**Volume per atom, density and effective electron mass for a set of crystals that contain zinc**

Below are volume per atom, density and effective electron mass for 9 crystals that contain zinc. These are calculated values, obtained with PBEsol in GPAW 26.7.0.

```
crystal	structure	volume per atom (Å³)	density (g/cm³)	electron mass (mₑ)
TiZn2GeO6	R3	9.88	5.836	1.5
CaZnO2	I4_1/amd	11.71	4.874	0.3
Ca3ZnF8	Pm-3m	12.53	3.729	0.6
ScZnAlC2	P-4m2	13.16	4.072	0.5
Na2ZnGeO4	C222_1	13.60	3.784	0.4
Mg3ZnS4	Cmmm	17.01	3.252	0.3
Zn2CdHgS4	Cm	22.02	5.393	0.1
MgZnCd2Se4	Cm	26.07	5.020	0.1
Zn3HgTe4	Cm	29.32	6.421	0.1
```

In most cases, the crystal with the larger effective electron mass has the smaller volume per atom. ScZnAlC2 and CaZnO2 go against this tendency. ScZnAlC2 has the larger effective electron mass of the two (0.5 mₑ against 0.3 mₑ). Yet its volume per atom is larger: 13.16 Å³ against 11.71 Å³. The 3 crystals that contain oxygen have a mean effective electron mass of 0.7 mₑ. The others have a mean of 0.3 mₑ.